The table lists the maximum atomic spin moment, work function and mean nearest-neighbour distance of 6 films that contain sulfur, calculated with r2SCAN in the unnamed code.

```
crystal            crystal structure                    film  max. spin moment of an atom (μB)  work function (eV)  mean nearest-neighbour distance (Å)
Ti3SeS2(10-10)                     –  8 Å, Se at the surface                               0.7                4.06                               2.4281
Ti3TeS2(10-10)                     –  8 Å, Te at the surface                               0.7                4.02                               2.4623
Ba3IrSO5(010)                      –  12 Å, S at the surface                               1.2                3.87                               2.1622
Sr2CoCu2S2O2(100)             I4/mmm                   7.6 Å                               2.4                3.76                               2.2073
Sr2FeCuSO3(100)               P4/nmm                   3.8 Å                               3.7                3.41                               2.1217
CsCrS2(11-20)                   R-3m                   3.7 Å                               2.8                3.06                               2.6138
```

Of all entries, Ti3SeS2(10-10) has the largest work function (4.06 eV) and CsCrS2(11-20) the smallest work function (3.06 eV). Maximum atomic spin moment and work function mostly run opposite: a larger maximum atomic spin moment usually comes with a smaller work function. Sr2FeCuSO3(100) goes against this: its maximum atomic spin moment is larger than that of CsCrS2(11-20) (3.7 μB against 2.8 μB), yet its work function is larger (3.41 eV against 3.06 eV).